**Debye temperature, band gap, maximum zone-centre phonon frequency without LO shift and Poisson's ratio of crystals of space group Pmn2_1 from calculation**

The table lists the Debye temperature, band gap, maximum zone-centre phonon frequency without LO shift and Poisson's ratio of 11 crystals of space group Pmn2_1, calculated with PBE in the unnamed code.

```
crystal    elastic Debye temperature (K)  band gap (eV)  max. phonon at Γ, no LO shift (cm⁻¹)  Poisson's ratio
PbSO4                              235.4          4.064                                  1065           0.2704
Li2MgSiS4                          369.5          3.351                                   520           0.3081
LiAgCl2                            157.8          2.387                                   324           0.3875
MgAu2SiS4                          139.8          1.771                                   498           0.2485
LiAgH2                             333.0          1.747                                  1228           0.2846
GaAlAs2                            351.0          0.941                                   358           0.2402
OsAsP                              473.7          0.734                                   463           0.2069
GaAlSb2                            265.0          0.452                                   313           0.2433
FeTeS                              449.1          0.322                                   333           0.1981
NiRu5                              500.9          0.000                                   264           0.2795
CuInS2                             268.0          0.000                                   327           0.3286
```

As a tendency, the maximum zone-centre phonon frequency without LO shift is higher for the crystals with a larger band gap. LiAgCl2 does not follow this tendency: its band gap is larger than that of OsAsP (2.387 eV compared with 0.734 eV), yet its maximum zone-centre phonon frequency without LO shift is lower (324 cm⁻¹ compared with 463 cm⁻¹). The same holds for Li2MgSiS4 relative to LiAgH2: the band gap is larger for Li2MgSiS4 (3.351 eV vs. 1.747 eV), whereas the maximum zone-centre phonon frequency without LO shift is lower (520 cm⁻¹ vs. 1228 cm⁻¹).